Minimum direct gap, effective hole mass, density and volume per atom of crystals of four elements

The minimum direct gap, effective hole mass, density and volume per atom in the following table were computed in GPAW 26.7.0 with r2SCAN, for 18 crystals of four elements.

<table>
<tr><th>crystal</th><th>structure</th><th>minimum direct gap (eV)</th><th>hole mass (mₑ)</th><th>density (g/cm³)</th><th>volume per atom (Å³)</th></tr>
<tr><td>Al2In4Sb3As3</td><td>C2</td><td>0.63</td><td>0.1</td><td>5.2</td><td>29.4</td></tr>
<tr><td>Cd2Hg2SeS3</td><td>P3m1</td><td>0.43</td><td>0.2</td><td>6.2</td><td>26.7</td></tr>
<tr><td>ZnAlSbSe</td><td>R3m</td><td>0.61</td><td>0.2</td><td>4.7</td><td>26.1</td></tr>
<tr><td>AlGa2AsP2</td><td>I-4m2</td><td>1.83</td><td>0.2</td><td>3.9</td><td>21.3</td></tr>
<tr><td>LiGa3As2Se2</td><td>P-4m2</td><td>1.22</td><td>0.3</td><td>4.7</td><td>23.1</td></tr>
<tr><td>TlPbI2Br</td><td>Pmmm</td><td>1.78</td><td>0.4</td><td>5.8</td><td>43.0</td></tr>
<tr><td>Al2AgAsSe2</td><td>I-4m2</td><td>1.41</td><td>0.4</td><td>4.5</td><td>24.2</td></tr>
<tr><td>BaCdAsF</td><td>P4/nmm</td><td>1.32</td><td>0.4</td><td>6.0</td><td>23.6</td></tr>
<tr><td>Sc2BeP2S</td><td>P-6m2</td><td>1.48</td><td>0.4</td><td>2.5</td><td>21.3</td></tr>
<tr><td>TiMnAlPt</td><td>F-43m</td><td>0.64</td><td>0.5</td><td>9.8</td><td>13.7</td></tr>
<tr><td>ZrAl2PbO6</td><td>P4/mmm</td><td>3.04</td><td>0.5</td><td>7.3</td><td>10.2</td></tr>
<tr><td>Y3AgAs2Te2</td><td>P-4m2</td><td>1.56</td><td>0.9</td><td>5.1</td><td>31.8</td></tr>
<tr><td>Li2AsPS6</td><td>Cm</td><td>2.08</td><td>1.1</td><td>2.4</td><td>21.6</td></tr>
<tr><td>NaHfCuN2</td><td>P-4m2</td><td>1.12</td><td>1.5</td><td>6.4</td><td>15.3</td></tr>
<tr><td>YAl2GaN4</td><td>P-42m</td><td>3.00</td><td>1.5</td><td>4.5</td><td>12.5</td></tr>
<tr><td>La2YTaO7</td><td>Cmmm</td><td>3.87</td><td>2.0</td><td>6.8</td><td>14.7</td></tr>
<tr><td>Ti2InAgO6</td><td>I-42m</td><td>2.01</td><td>2.1</td><td>6.2</td><td>11.1</td></tr>
<tr><td>YNbSi2O8</td><td>I-4m2</td><td>3.21</td><td>2.5</td><td>4.6</td><td>11.1</td></tr>
</table>

On the whole, the minimum direct gap tends to be larger where the effective hole mass is larger. TiMnAlPt and AlGa2AsP2 go against this. The effective hole mass of TiMnAlPt is larger (0.5 mₑ against 0.2 mₑ), but its minimum direct gap is smaller than that of AlGa2AsP2 (0.64 eV against 1.83 eV).